Values of maximum zone-centre phonon frequency without LO shift and bulk modulus across crystals of space group Cmmm

Using UPET at the PET-OMat-S level, we calculated the maximum zone-centre phonon frequency without LO shift and bulk modulus of 9 crystals of space group Cmmm. The table summarizes the results. Whether each of these crystals can actually be made is not addressed by such calculations. Some are known only as hypothetical structures.

| crystal | max. phonon at Γ, no LO shift (cm⁻¹) | bulk modulus (GPa) |
|---|---|---|
| NbCo2Mo | 262.3 | 217 |
| MoSnS4 | 338.2 | 76 |
| CaMgAl8Co2 | 463.2 | 65 |
| Co3Cu | 282.1 | 184 |
| TiNi2PdSi8 | 377.3 | 125 |
| Al2GaPd2Pt | 287.5 | 151 |
| MgAl3 | 314.9 | 58 |
| BaEuAl8 | 360.9 | 54 |
| CrPt5 | 200.4 | 220 |

Crystals with a higher maximum zone-centre phonon frequency without LO shift tend to have a lower bulk modulus. The trend does not hold for TiNi2PdSi8 and MgAl3. Although the maximum zone-centre phonon frequency without LO shift of TiNi2PdSi8 is higher (377.3 cm⁻¹ versus 314.9 cm⁻¹), its bulk modulus, 125 GPa, is higher than that of MgAl3, 58 GPa. A further exception is CaMgAl8Co2: its maximum zone-centre phonon frequency without LO shift is higher than that of BaEuAl8 (463.2 cm⁻¹ against 360.9 cm⁻¹), yet its bulk modulus is higher (65 GPa against 54 GPa). Crystals that contain aluminium, 4 in number, average 82 GPa in bulk modulus, while the rest average 164 GPa. Among these crystals, the bulk modulus of CrPt5 is highest, at 220 GPa. That of BaEuAl8 is lowest, at 54 GPa.